The table lists the volume per atom and maximum atomic spin moment of 9 crystals of space group Imm2, calculated with PBEsol in VASP.

| crystal | volume per atom (Å³) | max. spin moment of an atom (μB) |
|---|---|---|
| Nb2VSnO8 | 11.51 | 1.88 |
| K2OsBr2Cl4 | 26.78 | 1.41 |
| BaSrNiO3 | 15.21 | 0.13 |
| ZnFe2Co3O8 | 9.26 | 2.22 |
| CdCu2SnO4 | 15.38 | 0.41 |
| MnZn2Ge2 | 16.67 | 3.09 |
| CoNiPt | 12.11 | 1.82 |
| SrCaRu2O6 | 11.62 | 1.22 |
| NbFeIr2O8 | 10.38 | 0.89 |

In this table, the maximum atomic spin moment and the volume per atom show no clear relation. The 6 crystals that contain oxygen have a mean volume per atom of 12.23 Å³. The others average 18.52 Å³. The extremes of volume per atom are 26.78 Å³ for K2OsBr2Cl4 and 9.26 Å³ for ZnFe2Co3O8.